The numbers in this table are calculated, not measured: density and volume per atom for 16 crystals of four elements, from r2SCAN runs in VASP 6.6.1.

| crystal | structure | density (g/cm³) | volume per atom (Å³) |
|---|---|---|---|
| NbPtIrW5 | Pmm2 | 18.26 | 15.909 |
| Ta2NbAl2W3 | C2 | 13.47 | 16.335 |
| Ta6AlSnC4 | P-6m2 | 12.97 | 13.654 |
| TiTaSiGe | Pmmm | 8.70 | 15.720 |
| Al3NiPtMo | Amm2 | 8.63 | 13.812 |
| Al7Co4NiPt2 | Pm | 8.38 | 12.363 |
| Sc2ZrNbAg4 | Pmm2 | 7.67 | 19.089 |
| CsLaBi2O7 | P4/mmm | 6.91 | 17.517 |
| Mg2Co3Ni3C2 | Pmmm | 6.66 | 10.610 |
| La4HfTi3O14 | R-3m | 6.30 | 13.190 |
| In3CuSb2Se2 | P-4m2 | 5.66 | 29.684 |
| Zn3Cd2Te4Se | R3m | 5.61 | 29.916 |
| LaY2Sc3O9 | Cm | 5.09 | 12.946 |
| MgAlInO4 | Imma | 4.90 | 11.130 |
| CaGeH2O4 | I-42d | 3.63 | 10.217 |
| KAlSnO4 | P31c | 3.40 | 17.352 |

In this table, density and volume per atom don't show any clear relation. For reference: density equals mean atomic mass over volume per atom. Taking u and Å³ and multiplying by 1.6605 gives the result in g/cm³. The 3 crystals that contain niobium have a mean density of 13.13 g/cm³. For the others the mean is 6.68 g/cm³. The density of NbPtIrW5 is highest in the table at 18.26 g/cm³, while that of KAlSnO4 is lowest at 3.40 g/cm³.